**Calculated degree of spin polarisation near the Fermi level, net spin moment per atom and density of states near the Fermi level of crystals that contain nickel**

The following table summarises calculated degree of spin polarisation near the Fermi level, net spin moment per atom and density of states near the Fermi level for 13 crystals that contain nickel, obtained with LDA in SIESTA 5.4.2. The geometries were taken from an earlier relaxation with PBEsol. The column for the mean atomic mass requires no calculation, as its values are determined by the chemical formula alone.

| crystal | structure | mean atomic mass (u) | degree of spin polarisation (%) | net moment per atom (μB) | DOS within 0.2 eV of the Fermi level (states/eV per atom) |
|---|---|---|---|---|---|
| Fe3NiO4 | Pmmm | 36.3 | 60 | 1.716 | 0.85 |
| CoNi3 | P6_3/mmc | 58.8 | 78 | 0.896 | 1.55 |
| Co2Ni3 | Immm | 58.8 | 73 | 0.998 | 1.23 |
| CoNi | P4/mmm | 58.8 | 70 | 1.087 | 1.22 |
| Ni7Pd | P2/m | 64.7 | 79 | 0.582 | 1.70 |
| Mn3Ni2Pd | P2/m | 64.8 | 52 | 2.156 | 0.68 |
| ZnCo3Ni3Pd | P4mm | 65.6 | 71 | 0.852 | 1.21 |
| Co2NiRh | Pmm2 | 69.9 | 28 | 1.100 | 1.14 |
| FeNi2Pt | Cmmm | 92.1 | 60 | 1.094 | 1.05 |
| Fe3CoNiPt3 | P2/m | 108.8 | 44 | 1.460 | 0.81 |
| MnNi2Pt3Ru2 | Cmmm | 120.0 | 0 | 0.297 | 1.53 |
| CoNi3Pt4 | P4mm | 126.9 | 44 | 0.584 | 1.47 |
| Ni3PdPt4 | P4mm | 132.9 | 32 | 0.320 | 1.72 |

At 2.156 μB, the net spin moment per atom of Mn3Ni2Pd is largest among these crystals, and at 0.297 μB, that of MnNi2Pt3Ru2 is smallest. In these crystals, a larger net spin moment per atom generally goes along with a lower density of states near the Fermi level. The trend does not hold for every pair. For CoNi3 the net spin moment per atom is 0.896 μB, larger than the 0.584 μB of CoNi3Pt4, but the density of states near the Fermi level of CoNi3 is 1.55 states/eV per atom, which is higher than the 1.47 states/eV per atom found for CoNi3Pt4. Co2Ni3 and ZnCo3Ni3Pd also go against the tendency. Although the net spin moment per atom of Co2Ni3 is larger (0.998 μB compared with 0.852 μB for ZnCo3Ni3Pd), its density of states near the Fermi level of 1.23 states/eV per atom is higher than the 1.21 states/eV per atom found for ZnCo3Ni3Pd. Taking the 3 crystals that contain iron as one group, their mean net spin moment per atom comes to 1.423 μB, against 0.887 μB for all other crystals in the table.